The following table summarizes calculated formation energy, minimum optical phonon frequency and maximum zone-centre phonon frequency without LO shift for 12 crystals that contain arsenic. The calculations employed PBE+D3(BJ) as implemented in VASP 6.6.1.

| crystal | structure | formation energy (eV/atom) | min. optical phonon at Γ (cm⁻¹) | max. phonon at Γ, no LO shift (cm⁻¹) |
|---|---|---|---|---|
| AgAsBr4 | C2/m | -0.56 | -59.07 | 215 |
| LiAsBr4 | R-3m | -0.75 | -50.06 | 244 |
| TaAsCl8 | P2 | -1.18 | -32.68 | 391 |
| AlBiAsP | P3m1 | -0.04 | 29.56 | 446 |
| Mg2AsI | R3m | -0.65 | 40.49 | 349 |
| BiAsTe2S | R3m | -0.18 | 43.11 | 206 |
| SbAsTe2Se | R3m | -0.12 | 51.53 | 199 |
| Be2AsI | P3m1 | -0.14 | 52.03 | 616 |
| SbAsTeSe2 | R3m | -0.12 | 52.49 | 208 |
| As2S3 | C2/m | -0.20 | 62.32 | 340 |
| As2Se3 | R-3m | -0.13 | 67.60 | 251 |
| ZrAsBr | P3m1 | -1.00 | 94.46 | 260 |

For the crystals listed, the formation energy shows no evident dependence on the minimum optical phonon frequency. The mean formation energy is -0.77 eV/atom for the 3 crystals that contain bromine and -0.31 eV/atom for all others. Of all entries, AlBiAsP shows the highest formation energy, -0.04 eV/atom, whereas the formation energy of TaAsCl8, -1.18 eV/atom, is the lowest.

Imaginary phonon frequencies are listed in the table as negative values. A structure that exhibits them cannot be regarded as stable in its present form.